For 9 crystals of three elements, the table reports the volume per atom and density. These are calculated values: SevenNet 0.13.0 was used with SevenNet-0+D3(BJ) throughout. The column with the mean atomic mass is derived from the formula of each crystal rather than calculated.

```
crystal          mean atomic mass (u)  volume per atom (Å³)  density (g/cm³)
HgSnSe2 (R3m)                   119.3                 29.40            6.740
Ga3AlAs4 (Cm)                    67.0                 22.91            4.856
Sr2HN (R-3m)                     47.6                 19.10            4.135
CsNbF6 (R-3)                     42.5                 18.41            3.830
CdSnO2 (I4mm)                    65.8                 17.95            6.086
W2MoS6 (Cm)                      72.9                 17.31            6.993
LiSbO2 (P3m1)                    40.2                 14.36            4.646
RbNbO3 (R3m)                     45.3                 13.90            5.408
ZnSnN2 (Pna2_1)                  53.0                 13.74            6.410
```

Looking at the density and the mean atomic mass side by side, the two tend to rise together. Compare ZnSnN2 with Ga3AlAs4. Although ZnSnN2 has the higher density (6.410 g/cm³, against 4.856 g/cm³ for Ga3AlAs4), its mean atomic mass of 53.0 u is lower than the 67.0 u of Ga3AlAs4. Although the atoms of Ga3AlAs4 are heavier, Ga3AlAs4 has the lower density. This is because each atom occupies more space: 22.91 Å³, compared with 13.74 Å³ in ZnSnN2. W2MoS6 has the highest density in this set, 6.993 g/cm³, while CsNbF6 has the lowest, 3.830 g/cm³.